### Data on crystals of three elements: maximum zone-centre phonon frequency without LO shift and mean nearest-neighbour distance

Calculations with PBEsol in VASP 6.6.1 provided the maximum zone-centre phonon frequency without LO shift and mean nearest-neighbour distance for the 13 crystals of three elements in the following table.

| crystal | structure | max. phonon at Γ, no LO shift (cm⁻¹) | mean nearest-neighbour distance (Å) |
|---|---|---|---|
| KPbSb | P4/nmm | 105.05 | 3.3043 |
| InCuAg2 | I4/mmm | 171.67 | 2.8335 |
| BaAl2Te4 | I422 | 343.05 | 2.7686 |
| Cd5Te3Se2 | I-4m2 | 179.30 | 2.7185 |
| TlPd5Se | P4/mmm | 211.64 | 2.6132 |
| ZnFeTe2 | P-3m1 | 225.60 | 2.6011 |
| Ga4BiAs3 | Pmm2 | 257.90 | 2.4883 |
| MnCdS2 | Cm | 308.67 | 2.4183 |
| ZrNb2C | P6_3/mmc | 636.42 | 2.4074 |
| LiGaS2 | I-42d | 382.07 | 2.3115 |
| ZrHfO4 | P4/mmm | 689.68 | 2.1797 |
| ScAlN2 | P-6m2 | 666.50 | 2.0323 |
| Sc2ZnO4 | R3m | 661.22 | 2.0281 |

- In general, a larger mean nearest-neighbour distance goes with a lower maximum zone-centre phonon frequency without LO shift in this table, though not in every case.
- One case against the tendency: BaAl2Te4, with a larger mean nearest-neighbour distance than ZnFeTe2 (2.7686 Å against 2.6011 Å), has a maximum zone-centre phonon frequency without LO shift of 343.05 cm⁻¹, which is higher than the 225.60 cm⁻¹ of ZnFeTe2.
- An exception of the same kind is ZrHfO4 compared with Sc2ZnO4. Here ZrHfO4 has the larger mean nearest-neighbour distance (2.1797 Å against 2.0281 Å for Sc2ZnO4), and its maximum zone-centre phonon frequency without LO shift is nevertheless higher (689.68 cm⁻¹ against 661.22 cm⁻¹).
- Although the mean nearest-neighbour distance of MnCdS2 (2.4183 Å) is close to that of ZrNb2C (2.4074 Å), their maximum zone-centre phonon frequency without LO shift differs clearly, at 308.67 cm⁻¹ and 636.42 cm⁻¹.
- The maximum zone-centre phonon frequency without LO shift ranges from 105.05 cm⁻¹ for KPbSb to 689.68 cm⁻¹ for ZrHfO4.